The values in this table are calculated distance to the site's neighbours, substitution energy and change in volume per atom for 15 arsenic-doped crystals, obtained with r2SCAN+rVV10 as implemented in the unnamed plane-wave code.

\begin{tabular}{lrrrrr}
\hline
crystal & crystal structure & defect & mean distance to neighbours (Å) & substitution energy (eV) & change in volume (\%) \\
\hline
MnCN2 & R-3m & As-doped, cell of 32 atoms & 1.714 & 3.5 & 5.29 \\
V2O5 & Pmmn & As-doped, cell of 28 atoms & 1.722 & 2.3 & 4.20 \\
SiC & P6\_3mc & As-doped, cell of 32 atoms & 1.938 & 3.7 & 0.91 \\
ZnAl2O4 & spinel & As-doped, cell of 28 atoms & 2.118 & 5.4 & 3.56 \\
BiFeO3 & R3c & As-doped, cell of 40 atoms & 2.160 & 2.7 & 3.06 \\
PbTiO3 & P4mm & As-doped, cell of 30 atoms & 2.391 & 6.5 & 9.38 \\
CdGeP2 & I-42d & As-doped, cell of 32 atoms & 2.407 & 1.5 & 0.90 \\
MnCo2Si & Heusler & As-doped, cell of 32 atoms & 2.433 & 1.1 & 0.93 \\
Pt2Bi2O7 & Fd-3m & As-doped, cell of 44 atoms & 2.473 & 0.7 & -0.53 \\
Ag2HgGeTe3S & Cm & As-doped, cell of 32 atoms & 2.475 & 1.2 & 0.59 \\
PdSe2 & Pa-3 & As-doped, cell of 24 atoms & 2.506 & -0.3 & -0.47 \\
Si5Sn & P3m1 & As-doped, cell of 24 atoms & 2.536 & 0.4 & 0.39 \\
Hf2PtS6 & P-3m1 & As-doped, cell of 36 atoms & 2.640 & 3.1 & -1.10 \\
Ca2SnO4 & Pbam & As-doped, cell of 28 atoms & 2.645 & 6.7 & 6.30 \\
InSb & zinc blende & As-doped, cell of 32 atoms & 2.672 & -0.2 & -1.24 \\
\hline
\end{tabular}

The change in volume per atom is largest for As-doped PbTiO3 (9.38 %) and smallest for As-doped InSb (-1.24 %). The substitution energy and the change in volume per atom tend to rise together: a higher substitution energy usually goes with a larger change in volume per atom.

The tendency does not hold for As-doped Hf2PtS6 and As-doped MnCo2Si. Although the substitution energy of As-doped Hf2PtS6, 3.1 eV, is higher than that of As-doped MnCo2Si, 1.1 eV, its change in volume per atom of -1.10 % is smaller than the 0.93 % of As-doped MnCo2Si. The 6 crystals that contain oxygen have a mean change in volume per atom of 4.33 %, the others one of 0.69 %.